For 6 films with (110) faces we collect here the surface energy, band gap, ionisation energy and electron affinity, obtained from calculations with PBEsol+D3(BJ) in SIESTA.

<table>
<tr><th>crystal</th><th>crystal structure</th><th>film</th><th>surface energy (J/m²)</th><th>band gap (eV)</th><th>ionisation energy (eV)</th><th>electron affinity (eV)</th></tr>
<tr><td>CaSO4(110)</td><td>F-43m</td><td>6.0 Å</td><td>0.2</td><td>5.4</td><td>7.470</td><td>2.065</td></tr>
<tr><td>ZnSe(110)</td><td>zinc blende</td><td>6.0 Å</td><td>0.8</td><td>2.1</td><td>5.741</td><td>3.671</td></tr>
<tr><td>HgS(110)</td><td>zinc blende</td><td>8.3 Å</td><td>0.5</td><td>1.0</td><td>5.665</td><td>4.684</td></tr>
<tr><td>ZnO(110)</td><td>rock salt</td><td>12.1 Å</td><td>2.5</td><td>0.2</td><td>4.940</td><td>4.775</td></tr>
<tr><td>MgZnO2(110)</td><td>P4/mmm</td><td>8.5 Å</td><td>1.5</td><td>1.5</td><td>4.401</td><td>2.870</td></tr>
<tr><td>MgO(110)</td><td>rock salt</td><td>9.0 Å</td><td>3.0</td><td>2.1</td><td>4.382</td><td>2.325</td></tr>
</table>

The ionisation energy spans a range from 4.382 eV for MgO(110) to 7.470 eV for CaSO4(110). The ionisation energy and the surface energy broadly run against each other: where the ionisation energy is higher, the surface energy is usually lower. A counterexample is provided by ZnSe(110) and HgS(110). With an ionisation energy of 5.741 eV, ZnSe(110) lies above HgS(110) at 5.665 eV, but its surface energy, at 0.8 J/m², is higher than the 0.5 J/m² found for HgS(110).